### Density of states near the Fermi level, volume per atom and density of crystals of three elements

The table below gives the density of states near the Fermi level, volume per atom and density of 16 crystals of three elements. All values come from LDA calculations carried out in SIESTA 5.4.2.

| crystal | structure | DOS within 0.2 eV of the Fermi level (states/eV per atom) | volume per atom (Å³) | density (g/cm³) |
|---|---|---|---|---|
| VGe2Sb | R3m | 0.76 | 19.1 | 6.895 |
| ZrRu3N4 | C2/m | 0.60 | 9.9 | 9.450 |
| Ti3MoSi4 | Pmmm | 0.59 | 13.9 | 5.267 |
| ReWSe4 | P-6m2 | 0.56 | 19.5 | 9.733 |
| TiCrN2 | P4/mmm | 0.53 | 8.7 | 6.083 |
| AgAuPt2 | P2/m | 0.47 | 15.5 | 18.660 |
| Al2CuRu | Cmme | 0.46 | 12.8 | 7.077 |
| ScPd5I2 | I4/mmm | 0.44 | 19.6 | 8.794 |
| ZrNbN | P3m1 | 0.37 | 14.3 | 7.643 |
| NiPdGe2 | P2_1/m | 0.34 | 14.3 | 9.023 |
| TaNbC2 | P4/mmm | 0.33 | 10.8 | 11.423 |
| HfMoC2 | R-3m | 0.31 | 10.9 | 11.388 |
| Hf3TiN4 | R-3m | 0.30 | 10.7 | 12.432 |
| PtSnSb | Pmn2_1 | 0.29 | 22.9 | 10.537 |
| Al3Cu2Ir | Cmmm | 0.24 | 12.7 | 8.700 |
| In5Sb4N | R3m | 0.17 | 30.1 | 5.941 |

Among these crystals, VGe2Sb has the highest density of states near the Fermi level, 0.76 states/eV per atom, and In5Sb4N the lowest, 0.17 states/eV per atom. In this table the density and the density of states near the Fermi level show no clear relation.